Crystals that contain copper: density, minimum optical phonon frequency, mean nearest-neighbour distance and maximum zone-centre phonon frequency without LO shift

In UPET, with PET-OMat-S, the density, minimum optical phonon frequency, mean nearest-neighbour distance and maximum zone-centre phonon frequency without LO shift were calculated for 13 crystals that contain copper, and the table reports the results.

| crystal | structure | density (g/cm³) | min. optical phonon at Γ (cm⁻¹) | mean nearest-neighbour distance (Å) | max. phonon at Γ, no LO shift (cm⁻¹) |
|---|---|---|---|---|---|
| Li2CoCuO4 | I-4m2 | 4.8 | 172 | 1.9482 | 540.05 |
| MgCu4O5 | I-4m2 | 5.1 | 66 | 1.9623 | 528.43 |
| TaCuS3 | Amm2 | 6.2 | 57 | 2.3728 | 385.91 |
| Li2CuP | Cmcm | 3.1 | 90 | 2.4080 | 423.26 |
| CoCu | Cmmm | 8.9 | -71 | 2.4349 | 267.03 |
| Al3Cu2Pt | Fmm2 | 7.8 | 53 | 2.4626 | 369.61 |
| Al2CuIr | P6_3mc | 8.7 | 58 | 2.5130 | 379.81 |
| NiCu2Ru | Cm | 9.8 | 105 | 2.5225 | 270.65 |
| Cu2Ir | CdI2 type | 13.6 | 85 | 2.5773 | 239.23 |
| CuRh | Cmmm | 10.3 | -75 | 2.5840 | 244.56 |
| AlCu2Ag | P-3m1 | 7.6 | 68 | 2.6150 | 304.79 |
| In12CuAg2Au | Pmm2 | 7.5 | -28 | 2.8228 | 153.53 |
| CuAg11Sn4 | Amm2 | 9.4 | 35 | 2.9290 | 142.46 |

Of all entries, CuAg11Sn4 shows the largest mean nearest-neighbour distance and Li2CoCuO4 the smallest, with 2.9290 Å and 1.9482 Å respectively. Where the mean nearest-neighbour distance is larger, the maximum zone-centre phonon frequency without LO shift is usually lower. An exception is Al2CuIr against CoCu: Al2CuIr has the larger mean nearest-neighbour distance of the two (2.5130 Å against 2.4349 Å), yet its maximum zone-centre phonon frequency without LO shift of 379.81 cm⁻¹ is higher than that of CoCu (267.03 cm⁻¹). Where the table lists a negative phonon frequency, this should be read as an imaginary frequency. It follows that the structure is not stable in this particular form.